# Results for crystals of space group Cm that contain phosphorus: bulk modulus and volume per atom

In SevenNet, we ran SevenNet-l3i5 calculations on 12 crystals of space group Cm that contain phosphorus. The table holds the resulting bulk modulus and volume per atom.

```
crystal	bulk modulus (GPa)	volume per atom (Å³)
GaIn2As2P	54.8	26.55
AlGa2In2As4P	57.4	25.26
Al3Ga2InP6	73.1	21.65
Ga5InSb3As2P	45.4	26.82
Ga7SbAs2P4	64.2	22.70
Al2GaIn5As2P6	58.8	24.88
Mg2ZnSi2GeP6	57.3	21.54
TaWMoAsP2	182.6	15.73
Ga2In4As5P	53.0	27.08
GaIn5Sb5P	40.0	33.63
AlIn5P6	62.7	25.51
AlGa2InSb2AsP	51.4	27.14
```

With 182.6 GPa, the bulk modulus of TaWMoAsP2 is the highest in this table. The bulk modulus of GaIn5Sb5P, 40.0 GPa, is the lowest. Crystals with a higher bulk modulus tend to have a smaller volume per atom. AlIn5P6 and Mg2ZnSi2GeP6 go against this tendency. The bulk modulus is 62.7 GPa for AlIn5P6 and 57.3 GPa for Mg2ZnSi2GeP6, so it is higher for AlIn5P6, but the volume per atom of AlIn5P6 is larger: 25.51 Å³ compared with 21.54 Å³. On average, the bulk modulus is 55.2 GPa for the 9 crystals that contain indium. For the remaining crystals it is 101.4 GPa.